This section reports calculated degree of spin polarisation near the Fermi level and maximum atomic spin moment for 12 crystals of space group Pm. All values come from PBE calculations carried out in CP2K 2026.2. Structural relaxation was carried out separately, with PBEsol, before the present calculations were run.

```
crystal       degree of spin polarisation (%)  max. spin moment of an atom (μB)
Fe2CoNiB4                                57.0                             0.898
MnFe2NiB4                                42.9                             1.724
Fe3Ni5                                   62.4                             2.766
FeNi3B4                                  12.0                             1.108
Co4Si3Ge                                 21.7                             0.403
Cr2BiSb3                                 19.4                             3.385
MnAl5Co2NiPt                              8.6                             1.409
MnRhB2P2                                 27.4                             1.897
ZrIrMo2Si4                                2.2                             0.476
MnNiB2P2                                 10.0                             1.941
Ti3CrCN3                                 34.4                             0.419
MnCoB2P2                                  2.5                             1.009
```

No clear relationship between the maximum atomic spin moment and the degree of spin polarisation near the Fermi level emerges from this table. At 3.385 μB, the maximum atomic spin moment of Cr2BiSb3 exceeds that of every other entry, and at 0.403 μB, the maximum atomic spin moment of Co4Si3Ge is below all the rest.